### Crystals that contain neodymium: mean nearest-neighbour distance and density

VASP calculations with r2SCAN gave the mean nearest-neighbour distance and density of the 12 crystals that contain neodymium in the table. The mean atomic mass is not a calculated result but follows from the formula.

| crystal | structure | mean nearest-neighbour distance (Å) | density (g/cm³) | mean atomic mass (u) |
|---|---|---|---|---|
| NdTe | rock salt | 3.22 | 6.779 | 136 |
| NdSb | rock salt | 3.21 | 6.682 | 133 |
| NaNdMgHg | F-43m | 3.30 | 5.879 | 98 |
| NdRh3C | Pm-3m | 2.28 | 10.378 | 93 |
| NdS | rock salt | 2.89 | 6.084 | 88 |
| NdO | rock salt | 2.51 | 8.456 | 80 |
| NdN | rock salt | 2.56 | 7.864 | 79 |
| Nd2O3 | P-3m1 | 2.37 | 7.378 | 67 |
| NdZn2Si2 | I4/mmm | 2.59 | 6.119 | 66 |
| Nd2CuO4 | I4/mmm | 2.17 | 7.491 | 59 |
| NdGaO3 | cubic perovskite | 2.08 | 7.673 | 52 |
| NdB6 | Pm-3m | 1.87 | 4.857 | 30 |

On the whole, the mean atomic mass is higher for crystals whose mean nearest-neighbour distance is larger. The tendency fails for NdZn2Si2 compared with NdRh3C. Its mean nearest-neighbour distance is larger (2.59 Å against 2.28 Å), but its mean atomic mass is lower (66 u against 93 u). The mean nearest-neighbour distance is largest for NaNdMgHg (3.30 Å) and smallest for NdB6 (1.87 Å).